## Crystals that contain gold: Fermi velocity and density of states near the Fermi level

Below you'll find the Fermi velocity and density of states near the Fermi level of 14 crystals that contain gold. Everything was calculated in GPAW at the LDA level. The geometries come from an earlier relaxation with PBE. The mean atomic mass is fixed by the formula alone and isn't an output of the calculations.

```
crystal  structure  mean Fermi velocity (×10⁵ m/s)  mean atomic mass (u)  DOS within 0.2 eV of the Fermi level (states/eV per atom)
AgAu        P4/mmm                          12.058                152.42                                                        0.3
AgAu2Sb      P-6m2                          10.867                155.89                                                        0.3
GaAgAu2      P-6m2                          10.632                142.88                                                        0.2
Cu2Au    CdI2 type                          10.631                108.02                                                        0.3
InAgAu2      P-6m2                          10.362                154.16                                                        0.3
CuAuGe2      P-3m1                           9.914                101.44                                                        0.4
CuAu        P4/mmm                           9.373                130.26                                                        0.3
AuPdSn2      P-3m1                           8.938                135.20                                                        0.4
AlAuTe2       R-3m                           7.205                119.79                                                        0.5
NiAuSb2      P-3m1                           6.703                124.80                                                        0.4
Ni2AuSn    Heusler                           6.349                108.27                                                        0.6
InAuSeS        R3m                           5.439                105.71                                                        0.5
FeAu3         C2/m                           3.518                161.69                                                        0.8
CoAuC2        Amm2                           2.457                 69.98                                                        1.0
```

Of all the crystals listed, AgAu comes out with the highest Fermi velocity, 12.058 ×10⁵ m/s, while CoAuC2 has the lowest, 2.457 ×10⁵ m/s. Crystals with a higher density of states near the Fermi level mostly have a lower Fermi velocity. One exception is AgAu against GaAgAu2: AgAu has the higher density of states near the Fermi level (0.3 states/eV per atom versus 0.2 states/eV per atom), but its Fermi velocity is higher, 12.058 ×10⁵ m/s versus 10.632 ×10⁵ m/s. If you split off the 4 crystals that contain silver, their average Fermi velocity is 10.980 ×10⁵ m/s, compared with 7.053 ×10⁵ m/s for the others.